For 12 crystals with the Heusler structure, the elastic constant C12 and Poisson's ratio given here were obtained from calculations with MACE-MPA-0, performed in MACE.

| crystal | C12 (GPa) | Poisson's ratio |
|---|---|---|
| Co2NiGe | 222.03 | 0.415 |
| TaAlFe2 | 179.67 | 0.290 |
| GaFeCo2 | 177.72 | 0.302 |
| TiAlNi2 | 139.61 | 0.343 |
| MnInNi2 | 121.52 | 0.360 |
| MgInNi2 | 94.47 | 0.323 |
| ZrCdCu2 | 94.12 | 0.305 |
| Lu2MgIn | 47.75 | 0.296 |
| Lu2MgAl | 45.85 | 0.247 |
| Lu2MgGa | 45.05 | 0.277 |
| Ac2ZnSn | 31.52 | 0.352 |
| CsNa2As | 12.43 | 0.390 |

Of all the entries, Co2NiGe shows the highest Poisson's ratio (0.415), while Lu2MgAl shows the lowest Poisson's ratio (0.247). No evident connection between the Poisson's ratio and the elastic constant C12 can be discerned in these data. The series Lu2MgAl 0.247, Lu2MgGa 0.277, Lu2MgIn 0.296, in which one element is exchanged for heavier members of its group, shows a Poisson's ratio that increases at each step.